Crystals of space group R-3m that contain fluorine and their calculated effective electron mass and mean nearest-neighbour distance

Using PBEsol in GPAW, we obtain the effective electron mass and mean nearest-neighbour distance of 12 crystals of space group R-3m that contain fluorine. The table below lists the results.

```json
[
  {"crystal": "NaAgF2", "electron mass (mₑ)": 0.532, "mean nearest-neighbour distance (Å)": 2.3309},
  {"crystal": "MnTl4SnF12", "electron mass (mₑ)": 7.835, "mean nearest-neighbour distance (Å)": 2.1407},
  {"crystal": "KIF2", "electron mass (mₑ)": 2.137, "mean nearest-neighbour distance (Å)": 2.2228},
  {"crystal": "NaIF2", "electron mass (mₑ)": 0.726, "mean nearest-neighbour distance (Å)": 2.1162},
  {"crystal": "CsIF2", "electron mass (mₑ)": 0.948, "mean nearest-neighbour distance (Å)": 2.3255},
  {"crystal": "BaZnCl2F2", "electron mass (mₑ)": 0.670, "mean nearest-neighbour distance (Å)": 2.2947},
  {"crystal": "RbYF4", "electron mass (mₑ)": 0.522, "mean nearest-neighbour distance (Å)": 2.3044},
  {"crystal": "KLuF4", "electron mass (mₑ)": 0.525, "mean nearest-neighbour distance (Å)": 2.2613},
  {"crystal": "BaSrF4", "electron mass (mₑ)": 0.492, "mean nearest-neighbour distance (Å)": 2.5284},
  {"crystal": "CsYF4", "electron mass (mₑ)": 0.475, "mean nearest-neighbour distance (Å)": 2.3321},
  {"crystal": "BaHgF4", "electron mass (mₑ)": 0.562, "mean nearest-neighbour distance (Å)": 2.4445},
  {"crystal": "NaYF4", "electron mass (mₑ)": 0.563, "mean nearest-neighbour distance (Å)": 2.2432}
]
```

On the whole, the mean nearest-neighbour distance falls as the effective electron mass rises, with some exceptions. CsIF2 and KLuF4 go against this tendency: CsIF2 has the larger effective electron mass (0.948 mₑ against 0.525 mₑ), yet its mean nearest-neighbour distance is larger (2.3255 Å against 2.2613 Å). The same happens for BaHgF4 and RbYF4. Here BaHgF4 has the larger effective electron mass of the two, 0.562 mₑ against 0.522 mₑ for RbYF4, and yet its mean nearest-neighbour distance is larger, at 2.4445 Å compared with 2.3044 Å.